Point defects in crystals that contain oxygen and their maximum atomic spin moment and maximum gap near the Fermi level

For 11 point defects in crystals that contain oxygen, the maximum atomic spin moment and maximum gap near the Fermi level were calculated with PBEsol. The program used was SIESTA. The table below shows the results. The structures used here are not relaxed with the same method. They were relaxed earlier with r2SCAN.

```json
[
  {"crystal": "CaLi2SiO4", "crystal structure": "I-42m", "defect": "Ca vacancy, cell of 31 atoms", "max. spin moment of an atom (μB)": 0.288, "max. gap near the Fermi level (eV)": 5.44},
  {"crystal": "HfO2", "crystal structure": "P4_2/mnm", "defect": "Hf vacancy, cell of 23 atoms", "max. spin moment of an atom (μB)": 0.774, "max. gap near the Fermi level (eV)": 3.59},
  {"crystal": "AlGaO3", "crystal structure": "R32", "defect": "Ga vacancy, cell of 39 atoms", "max. spin moment of an atom (μB)": 0.545, "max. gap near the Fermi level (eV)": 3.55},
  {"crystal": "Sr3AlO4F", "crystal structure": "I4/mcm", "defect": "Cd-doped, cell of 36 atoms", "max. spin moment of an atom (μB)": 0.203, "max. gap near the Fermi level (eV)": 3.42},
  {"crystal": "ZrHfO4", "crystal structure": "P-4m2", "defect": "Zr vacancy, cell of 23 atoms", "max. spin moment of an atom (μB)": 0.726, "max. gap near the Fermi level (eV)": 2.83},
  {"crystal": "ZrO2", "crystal structure": "P4_2/nmc", "defect": "W-doped, cell of 24 atoms", "max. spin moment of an atom (μB)": 1.480, "max. gap near the Fermi level (eV)": 2.75},
  {"crystal": "SiO2", "crystal structure": "P4_12_12", "defect": "6.25% Fe", "max. spin moment of an atom (μB)": 3.143, "max. gap near the Fermi level (eV)": 2.55},
  {"crystal": "MgO2", "crystal structure": "Pa-3", "defect": "Li interstitial, cell of 25 atoms", "max. spin moment of an atom (μB)": 0.153, "max. gap near the Fermi level (eV)": 1.97},
  {"crystal": "AlAgO2", "crystal structure": "R-3m", "defect": "Mg-doped, cell of 28 atoms", "max. spin moment of an atom (μB)": 0.080, "max. gap near the Fermi level (eV)": 1.61},
  {"crystal": "Ca2NbBiO6", "crystal structure": "Amm2", "defect": "La-doped, cell of 40 atoms", "max. spin moment of an atom (μB)": 0.486, "max. gap near the Fermi level (eV)": 1.47},
  {"crystal": "NbSbO4", "crystal structure": "Pna2_1", "defect": "Nb interstitial, cell of 49 atoms", "max. spin moment of an atom (μB)": 0.490, "max. gap near the Fermi level (eV)": 0.68}
]
```

For these crystals, the maximum gap near the Fermi level and the maximum atomic spin moment are not related in any obvious way. The Ca vacancy in CaLi2SiO4 has the largest maximum gap near the Fermi level, 5.44 eV. The Nb interstitial in NbSbO4 has the smallest, 0.68 eV.